A table of longitudinal speed of sound and bulk modulus for crystals that contain sulfur

Here we look at 18 crystals that contain sulfur. For each one, the table gives the longitudinal speed of sound and bulk modulus, calculated with PET-OMAD-S using UPET 0.3.1.

| crystal | structure | longitudinal speed of sound (km/s) | bulk modulus (GPa) |
|---|---|---|---|
| MgPb2S3 | Pmn2_1 | 3.37 | 41 |
| Cu2HgPbSeS3 | Cc | 3.53 | 61 |
| ZnCdBi4S8 | I-4 | 3.62 | 51 |
| CsK5S6 | Amm2 | 3.69 | 19 |
| HfS2 | Fd-3m | 3.71 | 45 |
| Cd2SeS | P-4m2 | 3.77 | 55 |
| Li8Te3S | Pm-3m | 4.11 | 28 |
| ZrSnS4 | Imma | 4.35 | 41 |
| Zn7Se6S | Imm2 | 4.43 | 64 |
| GaInS3 | Cm | 4.51 | 58 |
| MgCdS2 | R3m | 4.77 | 58 |
| Ta2CS | R-3m | 4.84 | 203 |
| LiScTeS | Pmm2 | 4.90 | 53 |
| HfSiS | P4/nmm | 5.56 | 136 |
| Ca4SeS3 | Pm-3m | 6.01 | 58 |
| Sc2GeS4 | Cccm | 6.07 | 71 |
| NiS | R3m | 6.30 | 143 |
| W2MoS6O3 | Cmmm | 6.50 | 100 |

Of all the crystals in the table, Ta2CS has the highest bulk modulus, at 203 GPa, and CsK5S6 has the lowest bulk modulus, at 19 GPa. In this table, a higher longitudinal speed of sound mostly comes with a higher bulk modulus. We should read this as a tendency, since not every pair of crystals follows it. One exception is given by ZrSnS4 and Cu2HgPbSeS3, with values of longitudinal speed of sound of 4.35 km/s and 3.53 km/s and values of bulk modulus of 41 GPa and 61 GPa. Here the crystal with the higher longitudinal speed of sound, ZrSnS4, has the lower bulk modulus. Likewise, Li8Te3S and ZnCdBi4S8 do not fit the tendency. The longitudinal speed of sound of Li8Te3S (4.11 km/s) is higher than that of ZnCdBi4S8 (3.62 km/s), while the bulk modulus of Li8Te3S (28 GPa) is lower than the bulk modulus of ZnCdBi4S8 (51 GPa). It is instructive to compare MgCdS2 with Ta2CS. Their longitudinal speed of sound is almost the same (4.77 km/s and 4.84 km/s), yet the bulk modulus is 58 GPa for MgCdS2 and 203 GPa for Ta2CS.

These results say nothing about whether each crystal can be made in practice. A few of them exist only on paper.